### Results for films that contain aluminium: band gap and electron affinity

We have now completed PBE calculations in CP2K 2026.2 for 8 films that contain aluminium, and the table below gives the resulting band gap and electron affinity for each of them. Structural relaxation had already been carried out with PBEsol before these values were calculated.

```
crystal           crystal structure    film  band gap (eV)  electron affinity (eV)
AlF3(10-10)                    R-3c   4.3 Å           6.37                    3.64
Al2In3P5(100)                 I-4m2   4.0 Å           1.65                    3.84
GaAlAs2(11-20)                 P3m1  10.0 Å           1.35                    3.95
Al2In3SbAs4(010)                 Cm   8.5 Å           1.06                    3.98
GaAl3N4(100)                 Pmn2_1   7.8 Å           2.49                    3.23
Al4GaAs5(100)                  Imm2   8.0 Å           1.15                    4.17
AlBP2(11-20)                    R3m   5.3 Å           0.64                    3.96
AlBN2(11-20)                   P3m1   4.3 Å           1.84                    3.08
```

Of all the entries, Al4GaAs5(100) shows the largest electron affinity, namely 4.17 eV, and AlBN2(11-20) the smallest, namely 3.08 eV. The table suggests that a larger electron affinity goes, more often than not, with a smaller band gap. The comparison between AlF3(10-10) and AlBN2(11-20) runs the other way. Although the electron affinity of AlF3(10-10) is larger, at 3.64 eV against 3.08 eV, its band gap is larger, at 6.37 eV against 1.84 eV. The comparison of Al4GaAs5(100) with AlBP2(11-20) also runs against the trend, since Al4GaAs5(100) reaches a larger electron affinity (4.17 eV versus 3.96 eV) but its band gap (1.15 eV) is larger than that of AlBP2(11-20) (0.64 eV). If we group together the 3 crystals that contain arsenic, their mean electron affinity comes to 4.03 eV, while the other crystals average 3.55 eV.